For 13 aluminium vacancies, this entry gives outward shift of the neighbours and maximum shift of a host atom as obtained from PET-MAD-S 1.6 calculations in UPET.

| crystal | crystal structure | defect | mean outward shift of neighbours (Å) | max. shift of a host atom (Å) |
|---|---|---|---|---|
| AlIr | CsCl type | Al vacancy, cell of 31 atoms | 0.013 | 0.065 |
| Al10CuPt4 | I4/mmm | Al vacancy (site 2 of 3), cell of 29 atoms | 0.005 | 0.043 |
| Nb2AlC | P6_3/mmc | Al vacancy, cell of 31 atoms | −0.005 | 0.040 |
| ZrTaAlC | P-3m1 | Al vacancy, cell of 31 atoms | −0.010 | 0.077 |
| Ti2Al9W | P4/mmm | Al vacancy (site 4 of 4), cell of 23 atoms | −0.011 | 0.088 |
| ZrAl3 | I4/mmm | Al vacancy (site 1 of 3), cell of 31 atoms | −0.020 | 0.050 |
| TiNbAl6 | C2/m | Al vacancy (next to 8 Al, 3 Nb and 1 Ti), cell of 23 atoms | −0.023 | 0.079 |
| NbAl10Mo | P312 | Al vacancy (site 3 of 5), cell of 35 atoms | −0.025 | 0.049 |
| TiTaAl6 | P4/mmm | Al vacancy (next to 8 Al and 4 Ta), cell of 31 atoms | −0.033 | 0.065 |
| Al4CuRu | R-3m | Al vacancy (4-fold site), cell of 23 atoms | −0.037 | 0.154 |
| Al4CoIr | P4/mmm | Al vacancy, cell of 23 atoms | −0.048 | 0.173 |
| AlGaCu2Se4 | I-4 | Al vacancy, cell of 39 atoms | −0.134 | 0.139 |
| Al2GaAs3 | Imm2 | Al vacancy, cell of 29 atoms | −0.140 | 0.147 |

Of the crystals listed, the Al vacancy in AlIr has the largest outward shift of the neighbours, 0.013 Å, and the Al vacancy in Al2GaAs3 the smallest, −0.140 Å. The maximum shift of a host atom and the outward shift of the neighbours mostly move in opposite directions in this table. Against the trend, the Al vacancy in ZrTaAlC combines a larger maximum shift of a host atom than the Al vacancy in NbAl10Mo (0.077 Å versus 0.049 Å) with a larger outward shift of the neighbours (−0.010 Å versus −0.025 Å).